The following table reports the electron affinity and band gap of 6 single layers. All values were computed at the RPBE level with VASP. These calculations were performed on structures relaxed earlier with PBE.

```
crystal      electron affinity (eV)  band gap (eV)
Al2SeS                          3.8           2.08
HfSnS4                          6.1           0.44
ZrSnS4                          6.1           0.38
Zr3Se5S                         5.0           0.59
SiGeAsP                         3.8           1.67
Al4Ga2Se3S3                     3.7           2.17
```

The data indicate an inverse tendency: where the band gap is larger, the electron affinity is mostly smaller. The 3 crystals that contain selenium have a mean electron affinity of 4.2 eV, compared with 5.3 eV for the remainder.